Calculated quantities: Young's modulus, minimum optical phonon frequency and volume per atom. Set: 6 crystals of space group Pmma that contain oxygen. Method: PBE. Program: unnamed code.

| crystal | Young's modulus (GPa) | min. optical phonon at Γ (cm⁻¹) | volume per atom (Å³) |
|---|---|---|---|
| ZnCdSnO4 | 128.1 | 46.63 | 13.3 |
| NbVO4 | 74.3 | 21.31 | 17.9 |
| ZnCdGeO4 | 145.4 | 37.25 | 12.2 |
| InAg3O2 | 11.0 | -33.67 | 20.0 |
| InCu3O2 | 26.7 | 20.84 | 16.2 |
| InAu3O2 | 13.9 | 14.80 | 20.1 |

Volume per atom ranges from 12.2 Å³ for ZnCdGeO4 to 20.1 Å³ for InAu3O2. Crystals with a higher Young's modulus mostly have a smaller volume per atom. Compare NbVO4 (Young's modulus 74.3 GPa, volume per atom 17.9 Å³) with InCu3O2 (Young's modulus 26.7 GPa, volume per atom 16.2 Å³). Here the crystal with the higher Young's modulus has the larger volume per atom. Of the crystals in the table, 3 contain indium. Their mean volume per atom is 18.8 Å³, compared with 14.5 Å³ for the others. The volume per atom rises step by step along InCu3O2 16.2 Å³, InAg3O2 20.0 Å³, InAu3O2 20.1 Å³, where only one element changes, each time to the element below it in the same group. Volumes obtained with PBE are usually slightly larger than measured ones. The densities are correspondingly slightly too low. A negative value in this table is to be read as an imaginary frequency. Where one occurs, the structure is not stable in the form considered.